Poisson's ratio and shear modulus of crystals that contain oxygen

The workflow computed Poisson's ratio and shear modulus for 6 crystals that contain oxygen. It used SevenNet-l3i5 as the method and SevenNet as the program. The results are collected in the following table.

```
crystal     structure  Poisson's ratio  shear modulus (GPa)
TiSiN2O            Cc            0.337                42.53
Ba2HfPbO6        I4/m            0.396                29.76
ZrHfTiNbO8         P2            0.409                32.39
TaAg2SbO6         R-3            0.316                74.75
ZnSiO3            R3c            0.272               123.77
SrRu2PbO6      Pmn2_1            0.358                51.88
```

Of all crystals in the table, ZnSiO3 has the highest shear modulus, with 123.77 GPa. Ba2HfPbO6 has the lowest, with 29.76 GPa. Sorting by Poisson's ratio gives a rough picture of the shear modulus. Crystals with a higher Poisson's ratio mostly have a lower shear modulus. The tendency does not hold for every pair. For ZrHfTiNbO8, the Poisson's ratio is higher than for Ba2HfPbO6 (0.409 and 0.396), but the shear modulus is higher (32.39 GPa and 29.76 GPa).